Crystals of two elements: elastic constant C44 and elastic constant C11

Each row holds one of 10 crystals of two elements, with its elastic constant C44 and elastic constant C11 as calculated by PBEsol in the unnamed code.

```
crystal    structure  C44 (GPa)  C11 (GPa)
Ba2Sb         I4/mmm       12.4         43
GaIn       CsCl type        9.1         46
SiGe       NiAs type       42.1        106
GeSe             R3m       43.0        120
YAs        rock salt       38.7        200
TiZn2    cubic Laves       73.3        217
Nb7V          I4/mmm       18.8        218
Ni5Sn            R32       57.7        310
Ta3Ir          Pm-3n       99.6        524
MoB2          P6/mmm      164.3        620
```

The table's highest elastic constant C11 belongs to MoB2 (620 GPa), its lowest to Ba2Sb (43 GPa). Crystals with a higher elastic constant C44 mostly have a higher elastic constant C11 as well. GeSe and Nb7V run against this tendency: GeSe has the higher elastic constant C44 (43.0 GPa against 18.8 GPa), yet its elastic constant C11 is lower (120 GPa against 218 GPa).